The calculations cover 9 crystals of space group P1. They were run with SevenNet-l3i5 in SevenNet. The table collects the resulting formation energy and volume per atom. The column for mean atomic mass comes from the chemical formula alone.

\begin{tabular}{lrrr}
\hline
crystal & formation energy (eV/atom) & volume per atom (Å³) & mean atomic mass (u) \\
\hline
Mg4Si2GeSnO12 & -2.384 & 12.346 & 27 \\
Si3GeN4O2 & -1.386 & 12.607 & 24 \\
Mg4SiGeSn2N8 & -0.594 & 12.887 & 34 \\
YScIn2N4 & -0.771 & 13.118 & 52 \\
Si8GeC & 0.123 & 18.507 & 31 \\
TiGe2S2O4 & -1.492 & 18.681 & 36 \\
SiGe2SnO8 & -1.816 & 18.916 & 35 \\
AlAgTeS & -0.533 & 26.276 & 74 \\
AlGa2In2Sb5 & -0.136 & 32.397 & 100 \\
\hline
\end{tabular}

A higher mean atomic mass usually means a larger volume per atom in this table. The link is a tendency, not an exact one. Compare YScIn2N4 with SiGe2SnO8. The mean atomic mass of YScIn2N4 is higher, 52 u against 35 u. But the volume per atom of YScIn2N4 is smaller, 13.118 Å³ against 18.916 Å³.